# Crystals of space group P4/mmm: calculated maximum zone-centre phonon frequency without LO shift, volume per atom and minimum optical phonon frequency

The maximum zone-centre phonon frequency without LO shift, volume per atom and minimum optical phonon frequency in this table belong to 12 crystals of space group P4/mmm and result from calculations with CHGNet 0.3.0 in the chgnet package. The mean atomic mass is not a result of the calculations. It follows directly from the formula.

```
crystal	mean atomic mass (u)	max. phonon at Γ, no LO shift (cm⁻¹)	volume per atom (Å³)	min. optical phonon at Γ (cm⁻¹)
Sr2TiMnO6	37.40	592	12.0	-58.4
La2ScFeO6	47.46	802	13.0	-264.1
NiRu	79.88	181	12.3	135.0
Re2MoO9	51.03	607	13.8	-123.4
AlRuBi2O6	64.20	761	11.9	-287.2
SrCoCO2	38.11	226	11.4	-405.2
CdCoO2	50.84	400	11.8	-227.9
Sr2HfMnO6	50.47	646	13.0	-51.4
Sr2NbSnO6	48.29	672	13.8	-95.0
TaAu	188.96	118	17.7	69.2
Sr2ZrMnO6	41.74	620	13.3	21.7
SrTiAl2O6	28.54	907	10.1	-422.4
```

You can see a tendency for the volume per atom to be larger where the minimum optical phonon frequency is higher. The tendency breaks for NiRu and Re2MoO9. With 135.0 cm⁻¹ against -123.4 cm⁻¹, the minimum optical phonon frequency of NiRu is higher, yet its volume per atom (12.3 Å³) is smaller than that of Re2MoO9 (13.8 Å³). Go down the group in Sr2TiMnO6 -58.4 cm⁻¹, Sr2ZrMnO6 21.7 cm⁻¹, Sr2HfMnO6 -51.4 cm⁻¹, and the minimum optical phonon frequency changes direction along the way. The table reports imaginary phonon frequencies with a minus sign. When a mode has an imaginary frequency, the structure is not stable as given.